### Bulk modulus, elastic constant C11, transverse speed of sound and formation energy, computed for crystals that contain germanium

So what's in the table: 7 crystals that contain germanium, with bulk modulus, elastic constant C11, transverse speed of sound and formation energy for each, worked out using PBEsol in the unnamed plane-wave code.

| crystal | structure | bulk modulus (GPa) | C11 (GPa) | transverse speed of sound (km/s) | formation energy (eV/atom) |
|---|---|---|---|---|---|
| Zn2Ge | antifluorite | 72.0 | 85.08 | 1.5 | 0.0936 |
| Si3Ge6SnPb2 | P31m | 57.6 | 98.68 | 2.3 | 0.2218 |
| BaPdSiGe2 | I4mm | 84.4 | 135.80 | 2.6 | -0.6196 |
| LiLaGe | P6_3mc | 55.6 | 110.88 | 2.7 | -0.6706 |
| Ti2MoGe2 | P4/mbm | 171.8 | 278.95 | 3.5 | -0.6249 |
| Zr3Ti3SiGe2 | P-62m | 142.3 | 257.94 | 3.7 | -0.8534 |
| Si14GeSn | P-42m | 87.4 | 144.72 | 4.4 | 0.0375 |

Of all the crystals listed, Si14GeSn comes out with the highest transverse speed of sound, 4.4 km/s, while Zn2Ge has the lowest, 1.5 km/s. Roughly speaking, crystals with a higher elastic constant C11 tend to have a higher transverse speed of sound too. Ti2MoGe2 and Si14GeSn don't follow the trend. The elastic constant C11 of Ti2MoGe2 is 278.95 GPa, that of Si14GeSn 144.72 GPa, yet Ti2MoGe2 has the lower transverse speed of sound: 3.5 km/s against 4.4 km/s.